The calculations cover 8 crystals that contain oxygen. They were run with LAK in VASP. The table collects the resulting minimum direct gaps. The crystal structures were relaxed beforehand with r2SCAN. The column for mean atomic mass comes from the chemical formula alone.

| crystal | structure | minimum direct gap (eV) | mean atomic mass (u) |
|---|---|---|---|
| Ag2PdO2 | Immm | 1.31 | 71 |
| Sr2MgPb2O7 | P-42_1m | 1.86 | 60 |
| Ba2MgGe2O7 | P-42_1m | 4.49 | 46 |
| WMoO6 | Imma | 0.60 | 47 |
| ZrTiO4 | P-4m2 | 2.98 | 34 |
| Zr2Pb3O7 | I4/mmm | 2.65 | 76 |
| Pb2CBr2O3 | P4/mbm | 3.47 | 79 |
| Ba3ZrTi2O9 | Cmm2 | 3.01 | 50 |

Ba2MgGe2O7 has the largest minimum direct gap here, 4.49 eV. WMoO6 has the smallest, 0.60 eV. For these crystals, the minimum direct gap and the mean atomic mass appear unrelated.